Here are 13 films that contain cobalt, with their work function and density of states near the Fermi level as calculated with PBEsol using the unnamed code.

```
crystal                crystal structure                     film  work function (eV)  DOS within 0.2 eV of the Fermi level (states/eV per atom)
Co2Ru5B14(100)                         –  10 Å, Co at the surface                 5.1                                                      0.308
TiAl4Co(010)                        Amm2                    7.8 Å                 4.3                                                      0.636
Al13Co6Ni3Ir6Si2(110)                  –   8 Å, Si at the surface                 4.7                                                      0.505
Fe3Co2(001)                       I4/mmm                   21.1 Å                 4.1                                                      0.859
Al13Co6Ni3Ag2Ir6(110)                  –   8 Å, Ag at the surface                 4.5                                                      0.562
Al5Co2NiIr2(110)                       –   8 Å, Al at the surface                 4.5                                                      0.608
Ti5Al12Co5Pt8(010)                     –  10 Å, Pt at the surface                 4.7                                                      0.729
TiAlCoRu(110)                      F-43m                    6.3 Å                 4.6                                                      0.780
Ti5Al12Co5Si8(010)                     –  10 Å, Si at the surface                 4.5                                                      0.632
Al13Co6Ni3Pt2Ir6(110)                  –   8 Å, Pt at the surface                 4.9                                                      0.653
Al4CoNiRu2(100)                   I4/mmm                   10.4 Å                 4.9                                                      0.660
CoIr2Ru(010)                          Cm                    5.4 Å                 4.8                                                      1.618
Ti5Al12Co5Ge8(010)                     –  10 Å, Ge at the surface                 4.4                                                      0.598
```

CoIr2Ru(010) tops the list for density of states near the Fermi level with 1.618 states/eV per atom, while Co2Ru5B14(100) comes last with 0.308 states/eV per atom. Whatever connection there may be between density of states near the Fermi level and work function, it does not show up in these numbers. For density of states near the Fermi level, the 10 crystals that contain aluminium average 0.636 states/eV per atom, against 0.928 states/eV per atom for the others.